## Crystals that contain tellurium: formation energy, density of states near the Fermi level and mean nearest-neighbour distance

For 10 crystals that contain tellurium, the formation energy, density of states near the Fermi level and mean nearest-neighbour distance were calculated with PBEsol, using VASP, and are given in the following table. Unlike the other columns, the mean atomic mass is obtained from the formula and not from calculation.

```
crystal      structure  formation energy (eV/atom)  mean atomic mass (u)  DOS within 0.2 eV of the Fermi level (states/eV per atom)  mean nearest-neighbour distance (Å)
HgSn2Pb2Te5       P4mm                     -0.1450                149.04                                                      0.311                                 3.06
CdSnPbTe4          R3m                     -0.2073                135.53                                                      0.555                                 3.03
LuTe         NiAs type                     -1.1902                151.28                                                      0.788                                 3.00
YBiTeSe            R3m                     -0.7053                126.11                                                      0.526                                 2.97
MnCrTe2           Pmma                      0.0118                 90.53                                                      0.645                                 2.77
ZnCd2TeSe2        Immm                     -0.3457                 95.96                                                      0.248                                 2.76
ScZn2Te3F        P-6m2                     -1.0229                 82.50                                                      0.142                                 2.64
BaFeTeS           Pmm2                     -0.8853                 88.21                                                      1.041                                 2.63
YAgTeO            P3m1                     -1.3999                 85.09                                                      0.298                                 2.36
CdSiTeC            R3m                      0.6406                 70.03                                                      0.187                                 2.11
```

The mean nearest-neighbour distance ranges from 2.11 Å for CdSiTeC to 3.06 Å for HgSn2Pb2Te5. A higher mean atomic mass goes, as a rule, with a larger mean nearest-neighbour distance. An exception is LuTe compared with HgSn2Pb2Te5. Although LuTe has the higher mean atomic mass, 151.28 u against 149.04 u, its mean nearest-neighbour distance of 3.00 Å is smaller than the 3.06 Å of HgSn2Pb2Te5.